Calculated work function and density of states near the Fermi level for films with (0001) faces

The following table gathers the work function and density of states near the Fermi level of 15 films with (0001) faces. All values come from calculations with LDA, carried out in Quantum ESPRESSO 7.5. The starting point for these calculations was a set of structures already relaxed with PBE.

```
crystal         crystal structure                     film  work function (eV)  DOS within 0.2 eV of the Fermi level (states/eV per atom)
HfNb2Si6(0001)                  –  13 Å, Hf at the surface               3.827                                                      0.576
Rh(0001)                      hcp                    6.6 Å               5.674                                                      2.183
TcW(0001)                       –    9 Å, W at the surface               5.478                                                      1.159
Tc(0001)                        –   9 Å, Tc at the surface               4.993                                                      0.727
FeTc(0001)                      –   9 Å, Fe at the surface               4.822                                                      1.934
ReTc(0001)                      –   9 Å, Re at the surface               5.349                                                      0.761
TaNb2Si6(0001)                  –  13 Å, Ta at the surface               4.481                                                      0.681
PtRu(0001)                      –   9 Å, Pt at the surface               5.792                                                      0.983
Ti2O3(0001)                  R-3c                    4.7 Å               3.756                                                      0.652
NbSi2(0001)                     –  13 Å, Nb at the surface               4.306                                                      0.694
TaSiGe(0001)               P3_212                   13.4 Å               4.591                                                      0.627
Ru(0001)                        –   9 Å, Ru at the surface               5.387                                                      1.256
In(0001)                        –  14 Å, In at the surface               4.152                                                      0.593
Nb2MoSi6(0001)                  –  13 Å, Mo at the surface               4.685                                                      0.537
FeCo2(0001)             CdI2 type                   18.5 Å               5.310                                                      1.245
```

The table suggests that the work function generally follows the density of states near the Fermi level: crystals whose density of states near the Fermi level is higher mostly have a work function that is larger too. Looking closely, FeTc(0001) and PtRu(0001) do not fit the pattern. The density of states near the Fermi level is 1.934 states/eV per atom for FeTc(0001) and 0.983 states/eV per atom for PtRu(0001), while the work function is 4.822 eV for FeTc(0001) and 5.792 eV for PtRu(0001), so the work function of FeTc(0001) is smaller.

A further exception appears when we compare Ti2O3(0001) with Nb2MoSi6(0001). Although Ti2O3(0001) has a higher density of states near the Fermi level than Nb2MoSi6(0001), 0.652 states/eV per atom as opposed to 0.537 states/eV per atom, its work function is smaller, at 3.756 eV compared with 4.685 eV. The work function ranges from 3.756 eV for Ti2O3(0001) up to 5.792 eV for PtRu(0001). Splitting the table into the 4 crystals that contain niobium and those that do not, we find mean values of the work function of 4.325 eV and 5.028 eV respectively.